### Survey of crystals that contain chlorine with respect to transverse speeds of sound

Calculations with AM05 in SIESTA 5.4.2 were carried out for 7 crystals that contain chlorine. The table gives the resulting transverse speeds of sound. The mean atomic mass listed in the table is not a result of the calculations but follows directly from the chemical formula.

| crystal | structure | transverse speed of sound (km/s) | mean atomic mass (u) |
|---|---|---|---|
| LiBiCl6 | R-3 | 1.4 | 53.6 |
| K2ICl | P4/mmm | 1.7 | 60.1 |
| PbClF | P4/nmm | 1.7 | 87.2 |
| K4ICl3 | Pm-3m | 1.9 | 48.7 |
| KCl | rock salt | 2.2 | 37.3 |
| Na3Li2Cl5 | C2/m | 2.8 | 26.0 |
| CaClF | P4/nmm | 3.0 | 31.5 |

Of the crystals in the table, CaClF has the highest transverse speed of sound at 3.0 km/s, and LiBiCl6 the lowest at 1.4 km/s. There is a general tendency for the mean atomic mass to be lower in crystals with a higher transverse speed of sound. The tendency does not hold for PbClF and LiBiCl6: with 1.7 km/s the transverse speed of sound of PbClF is higher than the 1.4 km/s of LiBiCl6, while the mean atomic mass of PbClF, 87.2 u, is higher than that of LiBiCl6, 53.6 u.